## Films that contain indium compared by minimum direct gap, electron affinity and ionisation energy

Collected here are 13 films that contain indium together with their minimum direct gap, electron affinity and ionisation energy, as calculated in GPAW 26.7.0 with PBE. The calculations use crystal structures that had already been relaxed with another method, PBEsol.

| crystal | crystal structure | film | minimum direct gap (eV) | electron affinity (eV) | ionisation energy (eV) |
|---|---|---|---|---|---|
| InBP2(11-20) | R3m | 5.4 Å | 0.5 | 3.93 | 4.14 |
| In5Bi2Sb3(110) | – | 12 Å, Bi at the surface | 0.5 | 3.64 | 4.15 |
| AlIn2Sb2As(11-20) | P3m1 | 6.6 Å | 0.4 | 4.46 | 4.65 |
| GaInSb2(100) | Pmn2_1 | 8.9 Å | 1.2 | 3.77 | 4.77 |
| InAs(10-10) | wurtzite | 18.7 Å | 0.3 | 4.47 | 4.81 |
| In2TeC(11-20) | R3m | 3.9 Å | 1.3 | 3.67 | 4.81 |
| In3SbAs2(11-20) | P3m1 | 4.4 Å | 1.7 | 3.40 | 4.84 |
| NaInTe2(101) | I4/mcm | 10.8 Å | 1.1 | 3.98 | 4.92 |
| Ga2InAsP2(010) | Imm2 | 12.0 Å | 1.1 | 4.38 | 5.02 |
| AlIn2As3(11-20) | P3m1 | 4.2 Å | 1.9 | 3.43 | 5.14 |
| AlInP2(11-20) | P3m1 | 6.0 Å | 1.4 | 4.33 | 5.50 |
| GaInO3(100) | – | 13 Å, In at the surface | 2.0 | 4.79 | 6.70 |
| Hf2In2O7(010) | C2/m | 9.0 Å | 2.9 | 4.29 | 7.07 |

On the whole, the ionisation energy is higher where the minimum direct gap is larger, although the rule is not strict. One exception is InBP2(11-20), which has a larger minimum direct gap than InAs(10-10) (0.5 eV against 0.3 eV) but a lower ionisation energy (4.14 eV against 4.81 eV). The largest minimum direct gap belongs to Hf2In2O7(010) (2.9 eV) and the smallest to InAs(10-10) (0.3 eV).